The following table gives calculated minimum direct gap, density and lattice parameter a for 12 crystals of space group P3m1 that contain antimony. The calculations used r2SCAN+D3(BJ) and were carried out with GPAW 26.7.0. The mean atomic mass is determined by the formula and is therefore independent of the method used.

```
crystal      minimum direct gap (eV)  density (g/cm³)  mean atomic mass (u)  a (Å)
BiSbTe3                        0.411             7.05                142.71   4.33
Bi5SbTe5Se4                    0.550             7.40                141.37   4.26
ScSbTe3                        1.036             5.18                109.90   4.33
AlIn2Sb3                       0.711             5.30                103.65   4.51
InAlSb2                        0.961             5.06                 96.33   4.46
AlGa3Sb4                       0.553             5.28                 90.40   4.30
GaInSbP                        0.390             5.22                 84.32   4.22
Al4Sb3As                       0.768             4.16                 68.52   4.25
Al3Sb2As                       0.928             4.12                 66.56   4.23
CuSbPCl                        0.932             5.00                 62.93   3.72
Al3SbAs2                       1.298             3.96                 58.76   4.11
Al2SbP                         0.799             3.52                 51.67   4.08
```

Values of the lattice parameter a lie between 3.72 Å, for CuSbPCl, and 4.51 Å, for AlIn2Sb3. Crystals with a higher mean atomic mass tend to have a larger lattice parameter a as well, although the relation is not strict. Bi5SbTe5Se4 and InAlSb2 run against the tendency: with a mean atomic mass of 141.37 u against 96.33 u, Bi5SbTe5Se4 has the higher mean atomic mass, whereas its lattice parameter a, 4.26 Å against 4.46 Å, is smaller.